The table below lists the net spin moment per atom and degree of spin polarisation near the Fermi level of 7 crystals that contain tin, calculated with PBEsol in GPAW. Before these calculations, all structures had been relaxed with rev-vdW-DF2. Unlike the other columns, the mean atomic mass requires no calculation, as it is fixed by the formula.

```
crystal      structure  net moment per atom (μB)  degree of spin polarisation (%)  mean atomic mass (u)
VSnSe2S2         P-3m1                     0.170                             70.7                    65
ZrReSnSe6         P3m1                     0.096                             45.0                    97
ReSnSeS3          P3m1                     0.139                             62.0                    80
ReSnSe4           P2/m                     0.119                             17.0                   103
VSn2Se6          P-3m1                     0.129                             67.5                    85
ReSnSe2S2         P3m1                     0.137                             48.1                    88
Ti2Si3Sn2C3       P3m1                     0.066                             10.5                    45
```

- Sorting the table by degree of spin polarisation near the Fermi level shows the net spin moment per atom generally increasing as well, with some exceptions.
- The tendency does not hold for ZrReSnSe6 and ReSnSe4. The degree of spin polarisation near the Fermi level is 45.0 % for ZrReSnSe6 and 17.0 % for ReSnSe4, while the net spin moment per atom is 0.096 μB and 0.119 μB respectively, so the net spin moment per atom of ZrReSnSe6 is smaller.
- For the 3 entries that contain sulfur, the mean net spin moment per atom comes to 0.149 μB. For all other entries it is 0.103 μB.